# Calculated mean nearest-neighbour distance and density of states near the Fermi level for films that contain tantalum

The table below covers 9 films that contain tantalum. The mean nearest-neighbour distance and density of states near the Fermi level in it were calculated with PBE, using VASP.

| crystal | crystal structure | film | mean nearest-neighbour distance (Å) | DOS within 0.2 eV of the Fermi level (states/eV per atom) |
|---|---|---|---|---|
| Ta2NbCN2(010) | Amm2 | 13.8 Å | 2.07 | 0.400 |
| TaPO(010) | P2_1/c | 8.5 Å | 2.08 | 0.312 |
| TaNbCN(100) | Imm2 | 7.5 Å | 2.14 | 0.677 |
| Ta2Nb3N5(010) | Amm2 | 7.4 Å | 2.14 | 0.556 |
| TaC(001) | rock salt | 13.4 Å | 2.18 | 0.278 |
| TiTaSi2(11-20) | R-3m | 3.6 Å | 2.45 | 0.636 |
| TiTaSi4(110) | F222 | 8.3 Å | 2.52 | 0.568 |
| TaPd3(100) | I4/mmm | 7.9 Å | 2.66 | 0.837 |
| TaMo(100) | – | 10 Å, Ta at the surface | 2.70 | 1.276 |

If you sort by density of states near the Fermi level, you'll see that the mean nearest-neighbour distance mostly goes up along with it, so a higher density of states near the Fermi level tends to come with a larger mean nearest-neighbour distance. Against the trend, Ta2NbCN2(010) has a higher density of states near the Fermi level than TaC(001), 0.400 states/eV per atom against 0.278 states/eV per atom, and a mean nearest-neighbour distance that is smaller, 2.07 Å against 2.18 Å. Among these crystals, TaMo(100) has the largest mean nearest-neighbour distance, 2.70 Å, while Ta2NbCN2(010) has the smallest, 2.07 Å.